**Density of states near the Fermi level and maximum atomic spin moment across nickel-doped crystals**

The table below holds calculated values of density of states near the Fermi level and maximum atomic spin moment for 6 nickel-doped crystals. All of them come from r2SCAN runs in VASP.

```
crystal    crystal structure                      defect  DOS within 0.4 eV of the Fermi level (states/eV per atom)  max. spin moment of an atom (μB)
TaNb3Al12               P2/m  Ni-doped, cell of 32 atoms                                                      0.302                              0.70
Rh3Se8                   R-3  Ni-doped, cell of 33 atoms                                                      0.260                              1.08
GaFe3               P6_3/mmc  Ni-doped, cell of 24 atoms                                                      0.599                              2.67
Fe3Ge                  Fm-3m  Ni-doped, cell of 32 atoms                                                      0.707                              2.72
TiCrN2                P4/mmm  Ni-doped, cell of 32 atoms                                                      0.325                              2.77
MnGaCo2              Heusler  Ni-doped, cell of 32 atoms                                                      0.716                              3.12
```

A larger maximum atomic spin moment tends to go with a higher density of states near the Fermi level. Ni-doped Rh3Se8 breaks the pattern relative to Ni-doped TaNb3Al12. Its maximum atomic spin moment is larger (1.08 μB against 0.70 μB), and still its density of states near the Fermi level is lower (0.260 states/eV per atom against 0.302 states/eV per atom).